**Density, mean nearest-neighbour distance and minimum direct gap of crystals that contain silver, calculated values**

For 13 crystals that contain silver, the density, mean nearest-neighbour distance and minimum direct gap were computed with PBE+D3(BJ) in CP2K. The table shows them. The mean atomic masses are taken from the formulas and were not calculated.

```
crystal,structure,density (g/cm³),mean nearest-neighbour distance (Å),mean atomic mass (u),minimum direct gap (eV)
AgBr,zinc blende,5.173,2.70,93.89,0.98
LiAgSe,half-Heusler,5.564,2.66,64.59,0.28
Ag2BrCl,P4/mmm,6.154,2.81,82.77,2.85
AgBr,rock salt,6.501,2.88,93.89,2.58
AgI,zinc blende,5.631,2.82,117.39,1.38
Ag3SI,R3,7.032,2.62,96.51,0.89
Li7AgO4,P-43m,3.318,2.02,18.37,2.65
Ag2HgGeS4,I-4,5.549,2.36,77.15,0.45
AgI,P4/nmm,6.429,2.89,117.39,1.28
Cs2InAgCl6,Fm-3m,3.985,2.81,70.12,0.90
LiAgF2,Pmn2_1,4.845,1.97,38.20,1.66
AgAuS,Fddd,9.035,2.43,112.30,1.08
LaAgSO,P4/nmm,6.638,2.52,73.71,1.39
```

As a tendency, a higher density goes with a higher mean atomic mass. Compare LaAgSO with AgI (zinc blende): density 6.638 g/cm³ against 5.631 g/cm³, mean atomic mass 73.71 u against 117.39 u. The density of LaAgSO is higher, and still its mean atomic mass is lower. The heavier atoms of AgI (zinc blende) are outweighed by the room they take up: 34.618 Å³ per atom, against 18.440 Å³ for LaAgSO. Because density is mean atomic mass divided by volume per atom, AgI (zinc blende) ends up the less dense crystal. AgAuS has the highest density in the table (9.035 g/cm³). The lowest density belongs to Li7AgO4 (3.318 g/cm³). The density of AgI (zinc blende) is 5.631 g/cm³, that of Ag2HgGeS4 5.549 g/cm³, almost equal. Their mean atomic masses differ clearly, 117.39 u against 77.15 u.